# Crystals of space group Amm2 that contain phosphorus: minimum optical phonon frequency and band gap

For 7 crystals of space group Amm2 that contain phosphorus I have put together the minimum optical phonon frequency and band gap below. None of these numbers are measured. They come from GFN1-xTB calculations run in tblite 0.8.0. The mean atomic mass is fixed by the formula, so it is not something the calculations produced.

| crystal | min. optical phonon at Γ (cm⁻¹) | mean atomic mass (u) | band gap (eV) |
|---|---|---|---|
| InB5P6 | −359.9 | 29.56 | 0.000 |
| AlB5P6 | −290.6 | 22.24 | 0.000 |
| AlB5P2N4 | −249.1 | 16.58 | 0.000 |
| GaB5P2N4 | −310.4 | 20.15 | 0.350 |
| B4AsP2N | 165.7 | 24.26 | 0.621 |
| B4BiP3 | 94.9 | 43.14 | 0.682 |
| B4AsP3 | 157.4 | 26.39 | 1.828 |

On the whole, the band gap goes up with the minimum optical phonon frequency: where the minimum optical phonon frequency is higher, the band gap is mostly larger too. The tendency does not hold for AlB5P2N4 and GaB5P2N4. Although AlB5P2N4 has a higher minimum optical phonon frequency (−249.1 cm⁻¹ against −310.4 cm⁻¹), its band gap (0.000 eV) is smaller than that of GaB5P2N4 (0.350 eV).

In the phonon table, a negative frequency is how an imaginary frequency is listed. An imaginary frequency means that the structure is not stable in this form.